This table lists the Poisson's ratio and density of 13 crystals of space group Cm. All values were calculated with PET-OMat-S+D3(BJ) in UPET.

```
crystal       Poisson's ratio  density (g/cm³)
Ga3InS4                  0.24             4.17
Sc2GaIn2N5               0.26             6.62
Sc2Al2GaInN6             0.33             4.52
Na4Se5S                  0.32             3.72
Ti2TaVO8                 0.35             4.99
In4B3P7                  0.27             4.58
Sc5AlGaN7                0.23             4.69
In4BSb3As2               0.30             5.76
AlGaInAs3                0.28             4.90
Al8Se5S3                 0.25             3.13
Ti3VO8                   0.35             3.72
Na4SeS5                  0.32             2.67
WMo4S10                  0.24             5.62
```

Of all crystals here, Sc2GaIn2N5 has the highest density: 6.62 g/cm³. Na4SeS5 has the lowest density: 2.67 g/cm³. There is no clear link between the density and the Poisson's ratio here.